Calculated values of the density of states near the Fermi level, mean nearest-neighbour distance, maximum zone-centre phonon frequency without LO shift and density are reported here for 16 crystals that contain silicon. All calculations used LDA as implemented in the unnamed plane-wave code.

```
crystal      structure  DOS within 0.2 eV of the Fermi level (states/eV per atom)  mean nearest-neighbour distance (Å)  max. phonon at Γ, no LO shift (cm⁻¹)  density (g/cm³)
Si2Ge3C           Imm2                                                        0.1                               2.0693                                785.06             4.63
ZrRuSiN            R3m                                                        0.8                               2.2124                                451.31             7.12
Pt2SiGe         Pmc2_1                                                        0.2                               2.4196                                389.37            13.34
ZrNbSiN            R3m                                                        0.4                               2.3016                                552.89             6.62
ZrTi2VSi4         Pmmm                                                        0.6                               2.5502                                415.86             5.10
CoSi2         fluorite                                                        0.3                               2.2837                                347.53             5.21
SiGe         NiAs type                                                        0.3                               2.5840                                265.29             4.85
Si3GeC2          I-4m2                                                        0.2                               2.0004                                696.78             3.75
In2SiS             R3m                                                        0.2                               2.5476                                335.19             4.58
ZrMoSiN            R3m                                                        0.7                               2.2556                                580.13             6.94
WMoSi4            Cmmm                                                        0.1                               2.5739                                448.44             8.28
ZrVSiN             R3m                                                        0.6                               2.1955                                591.16             5.93
Si3Ge3Sn2C2        R3m                                                        0.2                               2.1826                                722.41             5.05
MoSiC2          P6_3mc                                                        0.4                               1.9121                                788.61             5.45
ZrTaSiN            R3m                                                        0.4                               2.2940                                553.57             9.25
Co2RuSi6         P-3m1                                                        0.3                               2.2712                                393.17             5.52
```

The highest maximum zone-centre phonon frequency without LO shift in the table belongs to MoSiC2 (788.61 cm⁻¹). The lowest belongs to SiGe (265.29 cm⁻¹). As a rule, though not without exception, the crystals with a higher maximum zone-centre phonon frequency without LO shift show a smaller mean nearest-neighbour distance. The tendency does not hold for WMoSi4 compared with CoSi2. Although the maximum zone-centre phonon frequency without LO shift of WMoSi4 is higher, 448.44 cm⁻¹ as opposed to 347.53 cm⁻¹, its mean nearest-neighbour distance of 2.5739 Å is larger than the 2.2837 Å of CoSi2. Separating the table into the 4 crystals that contain carbon and the rest gives mean values of maximum zone-centre phonon frequency without LO shift of 748.21 cm⁻¹ and 443.66 cm⁻¹, respectively. The maximum zone-centre phonon frequency without LO shift is not monotonic along the series ZrVSiN 591.16 cm⁻¹, ZrNbSiN 552.89 cm⁻¹, ZrTaSiN 553.57 cm⁻¹, in which only one element changes down its group. The calculations say nothing about whether each of these crystals can be produced. A number of them exist on paper only.